Calculated density and volume per atom of crystals that contain nitrogen

The density and volume per atom shown below were not measured but calculated, with BLYP+D3(BJ) in the unnamed code, for 10 crystals that contain nitrogen. One column needs no calculation at all: the mean atomic mass comes straight from the formula of each crystal.

| crystal | structure | density (g/cm³) | volume per atom (Å³) | mean atomic mass (u) |
|---|---|---|---|---|
| BN | Fmm2 | 2.3 | 8.8 | 12 |
| Si3N4 | P-43m | 3.4 | 9.8 | 20 |
| AlN | rock salt | 4.2 | 8.1 | 20 |
| GaN | wurtzite | 6.1 | 11.4 | 42 |
| GaN | WC type | 6.8 | 10.2 | 42 |
| ZrN | rock salt | 7.4 | 11.9 | 53 |
| HfN | NiAs type | 13.8 | 11.6 | 96 |
| TaN | P-62m | 14.3 | 11.3 | 97 |
| TaN | rock salt | 15.3 | 10.6 | 97 |
| Ta3N | P-3m1 | 16.0 | 14.5 | 139 |

Reading down the column, we find that the volume per atom is largest for Ta3N, at 14.5 Å³, and smallest for AlN, at 8.1 Å³. As a rule of thumb for this table, a larger volume per atom mostly comes with a higher mean atomic mass, even if not every pair of crystals follows it. Not every pair follows the trend, however. ZrN has a larger volume per atom than TaN (P-62m), with 11.9 Å³ compared with 11.3 Å³, but its mean atomic mass of 53 u is lower than the 97 u of TaN (P-62m). Likewise, GaN (wurtzite) and TaN (rock salt) do not follow the pattern. With 11.4 Å³, GaN (wurtzite) has the larger volume per atom, compared with 10.6 Å³ for TaN (rock salt), and yet the mean atomic mass of GaN (wurtzite), which is 42 u, is lower than that of TaN (rock salt), which is 97 u. If we separate the crystals that contain tantalum from the others, we find a mean volume per atom of 12.1 Å³ for these 3 and 10.3 Å³ for the remaining ones. Looking only at the volume per atom, we could hardly tell GaN (wurtzite) (11.4 Å³) from HfN (11.6 Å³). Their mean atomic mass, on the other hand, is clearly different, with 42 u and 96 u.